The table lists density, lattice parameter a and formation energy for 7 crystals of space group P3m1 that contain antimony, calculated with PBE+D3(BJ) in SIESTA. Unlike the other columns, mean atomic mass is taken from the formula rather than calculated.

| crystal | density (g/cm³) | mean atomic mass (u) | a (Å) | formation energy (eV/atom) |
|---|---|---|---|---|
| GaInSb2 | 5.49 | 107.02 | 4.49 | −0.0509 |
| In2SbAs | 5.49 | 106.58 | 4.49 | −0.0935 |
| AlGa3In2Sb6 | 5.27 | 99.70 | 4.46 | −0.0707 |
| Ga2InSbAs2 | 5.32 | 87.64 | 4.25 | −0.1468 |
| Ga2SbAs | 5.29 | 84.03 | 4.20 | −0.1718 |
| GaIn2SbP2 | 4.93 | 80.51 | 4.24 | −0.1331 |
| Al2SbAs | 3.96 | 62.66 | 4.19 | −0.2223 |

In the series Al2SbAs 4.19 Å, Ga2SbAs 4.20 Å, In2SbAs 4.49 Å, one element moves down its group and the lattice parameter a rises at each step. A larger lattice parameter a tends to go with a higher mean atomic mass. Against this tendency, the lattice parameter a of GaIn2SbP2 exceeds that of Ga2SbAs (4.24 Å against 4.20 Å), while its mean atomic mass is lower: 80.51 u against 84.03 u. With almost equal lattice parameters a, 4.20 Å and 4.19 Å, Ga2SbAs and Al2SbAs still differ clearly in mean atomic mass: 84.03 u against 62.66 u.

Calculations of this kind leave open whether all these crystals can be made. Some of them exist only on paper.